Survey of Young's modulus, minimum optical phonon frequency and maximum zone-centre phonon frequency without LO shift across crystals of four elements

This table gives the Young's modulus, minimum optical phonon frequency and maximum zone-centre phonon frequency without LO shift of 8 crystals of four elements. The values are results of calculations with PET-OMAD-S in UPET. The column for mean atomic mass is taken from the formula alone, not from the calculations.

```
crystal	structure	Young's modulus (GPa)	mean atomic mass (u)	min. optical phonon at Γ (cm⁻¹)	max. phonon at Γ, no LO shift (cm⁻¹)
HfTa2Nb2C5	Cm	384.68	79	109.9	658
HfTi4CN4	R3m	405.97	44	107.1	670
Sr2ZrHfN4	C2/m	282.75	63	84.1	597
Sc8AlInN10	R-3m	333.36	32	59.7	659
Al2Ga3Sb4As	Imm2	71.68	83	45.1	336
HgSnTeS	Pmm2	44.36	120	36.6	205
Al3In3PN5	P3m1	70.32	44	32.5	763
CdHgTeS	Pmm2	35.03	118	20.2	238
```

Crystals with a higher mean atomic mass tend to have a lower maximum zone-centre phonon frequency without LO shift. The rule is not strict. Compare Al3In3PN5 and Sc8AlInN10. The mean atomic mass of Al3In3PN5 is higher, at 44 u against 32 u. Yet its maximum zone-centre phonon frequency without LO shift is higher: 763 cm⁻¹ against 659 cm⁻¹. At the top of the range lies Al3In3PN5, with a maximum zone-centre phonon frequency without LO shift of 763 cm⁻¹. At the bottom lies HgSnTeS, with 205 cm⁻¹. Consider the 4 crystals that contain nitrogen. Their mean maximum zone-centre phonon frequency without LO shift is 672 cm⁻¹. The remaining crystals average 359 cm⁻¹.